### Longitudinal speed of sound, elastic constant C12, Young's modulus and Debye temperature of crystals that contain indium

Calculations with LDA in CP2K were carried out for 14 crystals that contain indium, and the resulting longitudinal speed of sound, elastic constant C12, Young's modulus and Debye temperature are collected in the table.

| crystal | longitudinal speed of sound (km/s) | C12 (GPa) | Young's modulus (GPa) | elastic Debye temperature (K) |
|---|---|---|---|---|
| In4Sb3P (P-43m) | 3.835 | 40 | 62.50 | 217 |
| InAs (zinc blende) | 4.111 | 48 | 71.80 | 242 |
| In3SbP2 (P3m1) | 4.265 | 42 | 71.11 | 250 |
| AlIn2As3 (P3m1) | 4.539 | 42 | 82.32 | 280 |
| GaInS2 (P4/mmm) | 4.634 | 68 | 76.38 | 288 |
| AlInAs2 (P-4m2) | 4.801 | 30 | 88.11 | 302 |
| GaIn2AsP2 (I-4m2) | 4.871 | 31 | 92.80 | 308 |
| CuInS2 (P-4m2) | 4.920 | 46 | 75.58 | 292 |
| GaInS3 (R3c) | 5.041 | 85 | 68.72 | 286 |
| AlIn3P4 (P-4m2) | 5.342 | 35 | 95.28 | 337 |
| InN (zinc blende) | 5.583 | 124 | 147.21 | 378 |
| CaIn2O4 (spinel) | 5.834 | 126 | 107.27 | 366 |
| InBAsN (P3m1) | 5.990 | 72 | 177.61 | 459 |
| ScZnInO4 (R3m) | 6.609 | 169 | 151.54 | 460 |

On the whole, Debye temperature increases along with Young's modulus: where the Young's modulus is higher, the Debye temperature is usually higher too. A counterexample is given by InAs and GaInS3. Although InAs has the higher Young's modulus (71.80 GPa against 68.72 GPa), a lower Debye temperature is obtained for it (242 K against 286 K). The highest Young's modulus in the table is found for InBAsN (177.61 GPa), and the lowest Young's modulus for In4Sb3P (62.50 GPa).